**Ionisation energy and band gap of films that contain oxygen**

Below you'll find ionisation energy and band gap for 10 films that contain oxygen. These are calculated values. I used SIESTA with WC. Before these runs, the structures were relaxed with a different method, PBEsol.

```
crystal         crystal structure    film  ionisation energy (eV)  band gap (eV)
SiGeO4(110)                C222_1  15.0 Å                     8.3            3.9
SrWO4(001)                 I4_1/a  11.8 Å                     6.9            4.3
Na2SO4(001)                  Fddd   9.3 Å                     6.8            5.0
SiGeN2O(001)                 P2_1  14.4 Å                     6.4            2.8
TiO2(001)                I4_1/amd   4.8 Å                     6.0            1.8
La2ScInO6(010)             P2_1/c  11.7 Å                     5.6            2.9
ZnO(100)                 P4_2/mnm   8.3 Å                     5.5            1.4
Ag2O(111)                   Pn-3m   5.4 Å                     5.4            0.8
Ti2N2O(010)                Cmc2_1  12.0 Å                     4.4            2.1
Sr2TiO4(001)               I4/mmm   6.3 Å                     3.5            1.8
```

For band gap, Na2SO4(001) is at the top with 5.0 eV. Ag2O(111) is at the bottom with 0.8 eV. Ionisation energy and band gap tend to go together. Where the ionisation energy is higher, the band gap is usually larger too. The trend breaks for SiGeO4(110) and Na2SO4(001). Their ionisation energies are 8.3 eV and 6.8 eV, their band gaps 3.9 eV and 5.0 eV. So SiGeO4(110) has the higher ionisation energy but a smaller band gap.